## Crystals of space group R-3m: calculated minimum direct gap and effective hole mass

Here we gather the calculated minimum direct gap and effective hole mass of 12 crystals of space group R-3m. Every value was obtained with PBE using VASP 6.6.1. The structures used here were not relaxed with the same method but had been relaxed beforehand with PBEsol.

| crystal | minimum direct gap (eV) | hole mass (mₑ) |
|---|---|---|
| Cs3RbI3Cl | 3.814 | 0.8 |
| Sr3P2O8 | 5.911 | 2.0 |
| YOF | 5.064 | 2.7 |
| ZrGeO4 | 2.176 | 1.0 |
| YSc2Ga2N5 | 1.584 | 0.6 |
| ScInN2 | 2.570 | 0.4 |
| Sc2InBN4 | 1.988 | 0.7 |
| MgGeN2 | 2.912 | 0.7 |
| YSc2In2N5 | 1.825 | 0.4 |
| Pb5Te2S3 | 0.415 | 0.1 |
| AuAsO2 | 1.661 | 1.4 |
| CdPb6Se7 | 0.321 | 0.1 |

Of all the crystals in the table, Sr3P2O8 has the largest minimum direct gap, at 5.911 eV, whereas CdPb6Se7 has the smallest minimum direct gap, at 0.321 eV. A general trend links the two properties, in that a larger minimum direct gap usually comes with a larger effective hole mass. A counterexample is provided by ScInN2, whose minimum direct gap of 2.570 eV is larger than the 1.661 eV of AuAsO2, while its effective hole mass (0.4 mₑ) is nevertheless smaller than the 1.4 mₑ of AuAsO2. A mean minimum direct gap of 3.703 eV is found for the 4 crystals that contain oxygen, against 1.929 eV for all the rest.

These calculations cannot tell us whether each of the crystals can be made, and some of them have so far existed only on paper.